Point defects in crystals that contain strontium: maximum gap near the Fermi level and change in volume per atom

The maximum gap near the Fermi level and change in volume per atom tabulated here were calculated for 8 point defects in crystals that contain strontium. The calculations used PBEsol and were run in VASP.

| crystal | crystal structure | defect | max. gap near the Fermi level (eV) | change in volume (%) |
|---|---|---|---|---|
| SrCd2As2 | P-3m1 | La-doped, +1.2% biaxial strain in the (0001) plane, cell of 30 atoms | 0.24 | -0.9 |
| SrSnO3 | Imma | 8.33% Cl | 1.09 | 9.2 |
| BaSrTi2O6 | P4mm | 8.33% N | 1.25 | 0.6 |
| Sr2TiO4 | I4/mmm | 5% Se | 1.50 | 4.1 |
| BaSr7Ti8O24 | Pm-3m | Na-doped, cell of 40 atoms | 1.88 | -0.3 |
| SrSe | I4/mmm | La-doped, +3% biaxial strain in the (001) plane, cell of 32 atoms | 1.97 | -0.4 |
| SrAs2O6 | P-31m | Si-doped, cell of 27 atoms | 3.52 | -1.2 |
| BaSr3F8 | Pm-3m | La-doped, cell of 24 atoms | 6.16 | 0.7 |

The largest change in volume per atom in the table belongs to SrSnO3 with 8.33% Cl (9.2 %). The smallest change in volume per atom belongs to Si-doped SrAs2O6 (-1.2 %). The maximum gap near the Fermi level and the change in volume per atom do not appear to be related in any consistent way here.